This data set lists the density of states near the Fermi level, change in volume per atom and distance to the site's neighbours of 11 point defects in crystals that contain niobium, all calculated with HSE06 in the unnamed plane-wave code.

```
crystal     crystal structure                      defect  DOS within 0.4 eV of the Fermi level (states/eV per atom)  change in volume (%)  mean distance to neighbours (Å)
Nb3Au2                 I4/mmm  Cu-doped, cell of 25 atoms                                                       0.49                -1.024                             2.99
Nb5Ge3B              P6_3/mcm                    16.7% Sb                                                       0.41                 2.358                             2.95
NbCr2             cubic Laves  Hf-doped, cell of 24 atoms                                                       0.59                 0.831                             2.90
NbIr                   P4/mmm  Zr-doped, cell of 32 atoms                                                       0.65                 0.740                             2.87
Sr3NbAl2O9              P-3m1                    11.1% La                                                       0.26                -0.061                             2.69
Nb2AlMo2C3           P6_3/mmc                     16.7% P                                                       0.42                 3.680                             2.56
Nb3S4                  P6_3/m   N-doped, cell of 28 atoms                                                       0.32                -3.008                             2.37
NbN                   WC type                    5.56% Zn                                                       0.15                -0.201                             2.30
Nb2GaC               P6_3/mmc  Hf-doped, cell of 32 atoms                                                       0.32                 0.668                             2.23
Nb2Si3C5                 P3m1                    8.33% Sb                                                       0.25                 1.922                             2.08
NbO                     Pm-3m                     8.33% W                                                       0.30                -0.651                             2.06
```

Crystals with a larger distance to the site's neighbours mostly have a higher density of states near the Fermi level as well, though not in every case. NbN with 5.56% Zn and NbO with 8.33% W go against this tendency. The distance to the site's neighbours of NbN with 5.56% Zn (2.30 Å) is larger than that of NbO with 8.33% W (2.06 Å), yet its density of states near the Fermi level (0.15 states/eV per atom) is lower than the density of states near the Fermi level of NbO with 8.33% W (0.30 states/eV per atom). A further exception is Sr3NbAl2O9 with 11.1% La compared with Hf-doped Nb2GaC: Sr3NbAl2O9 with 11.1% La has the larger distance to the site's neighbours (2.69 Å against 2.23 Å), yet its density of states near the Fermi level of 0.26 states/eV per atom is lower than the 0.32 states/eV per atom found for Hf-doped Nb2GaC. If the table is split into the 3 crystals that contain carbon and the rest, the mean distance to the site's neighbours is 2.29 Å for the first group and 2.64 Å for the second.